With PBE0@PBE in GPAW, the minimum direct gaps were calculated for 8 crystals with the zinc-blende structure. The table collects the results. All structures were first relaxed with PBEsol, and these relaxed structures were used here. Mean atomic masses are derived from the formulas and do not come from the calculations.

```
crystal  mean atomic mass (u)  minimum direct gap (eV)
BN                         12                    11.35
AlN                        20                     6.14
BP                         21                     4.98
AlP                        29                     4.82
ZnO                        41                     3.16
BAs                        43                     4.73
SnC                        65                     2.11
BSb                        66                     4.18
```

Sorting by minimum direct gap brings out a trend: the mean atomic mass is mostly lower where the minimum direct gap is larger, even if not in every case. Not every pair follows this. BAs has a larger minimum direct gap than ZnO, 4.73 eV against 3.16 eV, yet its mean atomic mass is higher: 43 u against 41 u. At the top end of the minimum direct gap range stands BN with 11.35 eV. The bottom end is SnC with 2.11 eV.